## Maximum atomic spin moment, volume per atom and formation energy across crystals of space group Fm-3c

The rows hold 8 crystals of space group Fm-3c. Their maximum atomic spin moment, volume per atom and formation energy are calculated values, obtained with PBE in VASP. The mean atomic masses need no calculation. The formulas fix them.

| crystal | max. spin moment of an atom (μB) | volume per atom (Å³) | mean atomic mass (u) | formation energy (eV/atom) |
|---|---|---|---|---|
| CsZnFe12 | 2.6 | 14.6 | 62.0 | 0.47 |
| SrMn12Fe | 0.0 | 12.5 | 57.3 | 0.23 |
| LaMn12Fe | 0.0 | 12.5 | 61.0 | 0.12 |
| LaMn12Be | 0.0 | 12.3 | 57.7 | 0.04 |
| LuNiAu12 | 0.0 | 19.4 | 185.5 | -0.02 |
| LaCoCu12 | 0.9 | 13.9 | 68.6 | -0.07 |
| LaNiCu12 | 0.0 | 13.9 | 68.6 | -0.10 |
| LaZnNi12 | 0.4 | 12.8 | 64.9 | -0.10 |

Where the volume per atom is larger, the mean atomic mass is mostly higher too. CsZnFe12 breaks the tendency. With 14.6 Å³, its volume per atom is larger than the 13.9 Å³ of LaCoCu12. Its mean atomic mass of 62.0 u is lower than the 68.6 u of LaCoCu12. No crystal in the table exceeds LuNiAu12 in volume per atom, at 19.4 Å³. None falls below LaMn12Be, at 12.3 Å³.